**Table of films that contain silicon with computed surface energy and mean nearest-neighbour distance**

For 10 films that contain silicon, we calculated surface energy and mean nearest-neighbour distance with PBEsol as implemented in VASP 6.6.1, and the results are collected below.

| crystal | crystal structure | film | surface energy (J/m²) | mean nearest-neighbour distance (Å) |
|---|---|---|---|---|
| BaPtSi3(100) | I4mm | 8.8 Å | 0.987 | 2.594 |
| ZrSiC2(11-20) | R3m | 8.2 Å | 1.449 | 1.935 |
| GdNiSi(100) | P4/nmm | 8.0 Å | 1.502 | 2.445 |
| PdIrSi2(100) | Pmn2_1 | 3.5 Å | 1.675 | 2.353 |
| CoIrSi4(11-20) | R-3m | 7.7 Å | 1.715 | 2.299 |
| TiSi2(001) | Cmcm | 8.9 Å | 1.848 | 2.465 |
| SiC2(11-20) | P-3m1 | 8.7 Å | 1.875 | 1.606 |
| CoRuSi2(001) | P2_1 | 13.7 Å | 2.108 | 2.326 |
| WMoSi4(100) | Cmmm | 4.5 Å | 2.456 | 2.518 |
| W2MoSi6(110) | Fmmm | 5.9 Å | 2.759 | 2.423 |

For the mean nearest-neighbour distance, the extremes are BaPtSi3(100) (2.594 Å) and SiC2(11-20) (1.606 Å). The mean nearest-neighbour distance and the surface energy appear to vary independently across this table. With mean nearest-neighbour distances of 2.445 Å and 2.423 Å, GdNiSi(100) and W2MoSi6(110) are almost alike in this respect, yet their surface energies differ clearly (1.502 J/m² and 2.759 J/m²).